The density of states near the Fermi level and formation energy shown here for 19 crystals of space group R3m that contain oxygen come from PBE calculations run in VASP 6.6.1.

| crystal | DOS within 0.2 eV of the Fermi level (states/eV per atom) | formation energy (eV/atom) |
|---|---|---|
| In2CO | 0.21 | -0.072 |
| FeAgTeO | 0.73 | -0.264 |
| CoPdSeO | 0.69 | -0.338 |
| MgCu4O5 | 1.00 | -0.867 |
| Zn2CdCu2O5 | 0.61 | -0.883 |
| CdSnO2 | 0.15 | -0.987 |
| GaCuO2 | 0.38 | -1.061 |
| AlAgSeO | 0.29 | -1.080 |
| Zn4CuO5 | 0.33 | -1.213 |
| MgZn2Cu2O5 | 0.63 | -1.241 |
| Mg2Cu3O5 | 0.74 | -1.303 |
| MnBiO3 | 0.13 | -1.422 |
| Mg2CuGeO4 | 0.43 | -1.582 |
| MnGaInO4 | 0.10 | -1.604 |
| Mg2HgGeO4 | 0.19 | -1.626 |
| Mg2CoGeO4 | 0.37 | -1.634 |
| BaTiO2 | 0.66 | -2.102 |
| LuCrFeO4 | 0.59 | -2.199 |
| ZrNbPb2O6 | 0.39 | -2.232 |

In these data, density of states near the Fermi level and formation energy do not appear to be related in any clear way. The highest density of states near the Fermi level in the table belongs to MgCu4O5 (1.00 states/eV per atom), the lowest to MnGaInO4 (0.10 states/eV per atom). The density of states near the Fermi level of FeAgTeO is 0.73 states/eV per atom, close to the 0.74 states/eV per atom of Mg2Cu3O5, yet the formation energy is -0.264 eV/atom against -1.303 eV/atom.